## Calculated change in volume per atom and distance to the site's neighbours for indium-doped crystals

We calculated the change in volume per atom and distance to the site's neighbours for 7 indium-doped crystals, using PBEsol in the unnamed plane-wave code, and collected the results in the table that follows.

```
crystal    crystal structure                      defect  change in volume (%)  mean distance to neighbours (Å)
La2MgGeO6                R-3  In-doped, cell of 40 atoms                  3.20                            2.099
ZnAg2SiS4                 Pc  In-doped, cell of 32 atoms                  2.08                            2.625
BaLa2PdO5             P4/mbm  In-doped, cell of 36 atoms                  1.91                            2.080
SiC              zinc blende  In-doped, cell of 54 atoms                  1.80                            2.119
MgCN2               P6_3/mmc  In-doped, cell of 72 atoms                  1.50                            2.336
MgHg4Te5               I-4m2  In-doped, cell of 30 atoms                  1.08                            2.840
CdSnAs2                I-42d  In-doped, cell of 32 atoms                  0.81                            2.669
```

If you sort by change in volume per atom, the distances to the site's neighbours tend to drop as you go, so a larger change in volume per atom mostly goes with a smaller distance to the site's neighbours. An exception is In-doped ZnAg2SiS4: its change in volume per atom is larger than that of In-doped SiC (2.08 % against 1.80 %), yet its distance to the site's neighbours is larger (2.625 Å against 2.119 Å). In-doped La2MgGeO6 comes out with the largest change in volume per atom in the table, 3.20 %, while In-doped CdSnAs2 has the smallest, 0.81 %.